## Band gaps in a set of crystals that contain antimony

This table collects calculated band gaps for 8 crystals that contain antimony, obtained with LDA in Quantum ESPRESSO. Before these calculations, the structures were relaxed with a different method, PBEsol. The mean atomic mass is taken from the formula, so it is not an output of the calculations.

| crystal | structure | mean atomic mass (u) | band gap (eV) |
|---|---|---|---|
| Al4Ga4SbAs7 | Pm | 65 | 0.23 |
| LaIn2SbO6 | P-3m1 | 59 | 0.83 |
| VFeSb | half-Heusler | 76 | 0.29 |
| Ga2SbAs | R3m | 84 | 0.00 |
| Cs4Sb3Cl3 | Cm | 100 | 0.00 |
| InAlSb2 | R3m | 96 | 0.24 |
| Zn5CdSb4 | P-42m | 93 | 0.00 |
| AlGa2In2Sb5 | R3m | 100 | 0.00 |

The band gap and the mean atomic mass tend to move in opposite directions: a larger band gap usually goes with a lower mean atomic mass. An exception is InAlSb2, whose band gap of 0.24 eV is larger than that of Ga2SbAs (0.00 eV), while its mean atomic mass, 96 u, is higher than that of Ga2SbAs, 84 u. Grouping the crystals shows that the 3 which contain indium reach a mean band gap of 0.36 eV, against 0.10 eV for the others.